Table of mean nearest-neighbour distance, band gap and ionisation energy for films with (10-10) faces that contain selenium

Below are calculated mean nearest-neighbour distance, band gap and ionisation energy for 17 films with (10-10) faces that contain selenium. The values come from PBEsol calculations run in GPAW 26.7.0.

| crystal | crystal structure | film | mean nearest-neighbour distance (Å) | band gap (eV) | ionisation energy (eV) |
|---|---|---|---|---|---|
| Al6SeC3S2(10-10) | P31m | 5.2 Å | 2.006 | 0.8 | 4.6 |
| Zn3Se2O(10-10) | – | 10 Å, O at the surface | 2.188 | 1.0 | 5.4 |
| Zn3SeS2(10-10) | – | 10 Å, Se at the surface | 2.309 | 1.8 | 5.5 |
| Zn3Se2S(10-10) | – | 10 Å, S at the surface | 2.334 | 1.8 | 5.9 |
| Zn4Se3S(10-10) | – | 14 Å, S at the surface | 2.360 | 1.7 | 5.8 |
| ZnSe(10-10) | – | 10 Å, Se at the surface | 2.390 | 1.7 | 5.7 |
| MgZnSe2(10-10) | P6_3mc | 7.1 Å | 2.411 | 1.6 | 5.9 |
| Zn2TeSe(10-10) | – | 7 Å, Se at the surface | 2.437 | 1.8 | 5.7 |
| Zn4TeSe3(10-10) | – | 14 Å, Te at the surface | 2.439 | 1.0 | 4.9 |
| Zn3TeSe2(10-10) | – | 10 Å, Te at the surface | 2.440 | 1.1 | 4.9 |
| ZnHgSe2(10-10) | P6_3mc | 7.2 Å | 2.448 | 0.7 | 5.3 |
| CdPb2SeS2(10-10) | P-3m1 | 3.6 Å | 2.590 | 0.4 | 4.5 |
| Pb6SeS5(10-10) | P-3m1 | 10.9 Å | 2.752 | 0.7 | 4.8 |
| Pb3SeS2(10-10) | P-3m1 | 11.0 Å | 2.764 | 0.7 | 4.9 |
| Sn2PbSe2S(10-10) | P-3m1 | 10.9 Å | 2.769 | 0.2 | 4.6 |
| Sn3Te2Se(10-10) | P-3m1 | 7.6 Å | 2.873 | 0.4 | 4.9 |
| Pb3Te2Se(10-10) | P-3m1 | 7.7 Å | 2.954 | 0.5 | 4.7 |

The largest mean nearest-neighbour distance belongs to Pb3Te2Se(10-10) and the smallest mean nearest-neighbour distance to Al6SeC3S2(10-10). Where the band gap is larger, the mean nearest-neighbour distance is usually smaller. The trend does not hold for Zn2TeSe(10-10) compared with Al6SeC3S2(10-10). With a band gap of 1.8 eV against 0.8 eV, Zn2TeSe(10-10) still has the larger mean nearest-neighbour distance, 2.437 Å against 2.006 Å.